I calculated the minimum direct gaps of 16 crystals of two elements with HSE06 in the unnamed plane-wave code, and the table below lists the results. The geometries come from an earlier relaxation with r2SCAN. Mean atomic masses follow from the formulas and are given here only for comparison.

| crystal | structure | mean atomic mass (u) | minimum direct gap (eV) |
|---|---|---|---|
| Al2O3 | Pna2_1 | 20 | 7.0 |
| WSi2 | P6_222 | 80 | 1.1 |
| YN | P6_3/mmc | 51 | 2.0 |
| AlP | wurtzite | 29 | 3.2 |
| Ta2O5 | C2/c | 63 | 4.9 |
| Li3N | P6/mmm | 9 | 2.2 |
| Cd3P2 | Ia-3 | 80 | 0.8 |
| Si7Ge | Amm2 | 34 | 1.2 |
| SiC | zinc blende | 20 | 5.7 |
| BAs | wurtzite | 43 | 3.0 |
| TiS2 | Pca2_1 | 37 | 1.3 |
| ZrS2 | Pca2_1 | 52 | 2.0 |
| BaSi2 | P4_332 | 64 | 0.4 |
| Ag2S3 | Fdd2 | 62 | 2.0 |
| Sc2O3 | C2/m | 28 | 5.7 |
| Si3Ge11 | Cm | 63 | 1.5 |

The largest minimum direct gap here belongs to Al2O3, at 7.0 eV. At the other end is BaSi2, with 0.4 eV. On the whole, the mean atomic mass is lower where the minimum direct gap is larger. Compare Ta2O5 with Si7Ge: the first has the larger minimum direct gap (4.9 eV against 1.2 eV) and still the higher mean atomic mass (63 u against 34 u). For the 3 entries that contain oxygen, the mean minimum direct gap comes to 5.9 eV, compared with 2.0 eV for all others.